## Calculated mean nearest-neighbour distance, Fermi velocity and density for crystals that contain boron

This entry gives mean nearest-neighbour distance, Fermi velocity and density for 8 crystals that contain boron. The values come from WC calculations in GPAW. Unlike the other columns, the mean atomic mass is derived from the formula.

```
crystal        mean nearest-neighbour distance (Å)  mean atomic mass (u)  mean Fermi velocity (×10⁵ m/s)  density (g/cm³)
VB2 (P6/mmm)                                  1.91                    24                             4.9              5.2
CrB2 (P6/mmm)                                 1.89                    25                             2.7              5.5
FeB2 (P6/mmm)                                 1.90                    26                             2.9              6.0
YB2 (P6/mmm)                                  2.16                    37                             6.0              5.2
NbB2 (P6/mmm)                                 2.00                    38                             8.2              7.0
MoB2 (P6/mmm)                                 1.96                    39                             6.5              7.5
AlBSbAs (R3m)                                 2.31                    59                             5.0              4.7
TaB2 (P6/mmm)                                 2.00                    68                             8.7             12.3
```

Fermi velocity ranges from 2.7 ×10⁵ m/s for CrB2 to 8.7 ×10⁵ m/s for TaB2. There is a tendency here. Crystals with a higher Fermi velocity usually have a higher mean atomic mass. An example that breaks the trend is NbB2, whose Fermi velocity of 8.2 ×10⁵ m/s is higher than the 5.0 ×10⁵ m/s of AlBSbAs, but whose mean atomic mass of 38 u is lower than the 59 u of AlBSbAs. Down one group: VB2 4.9 ×10⁵ m/s, NbB2 8.2 ×10⁵ m/s, TaB2 8.7 ×10⁵ m/s. The Fermi velocity rises at each step.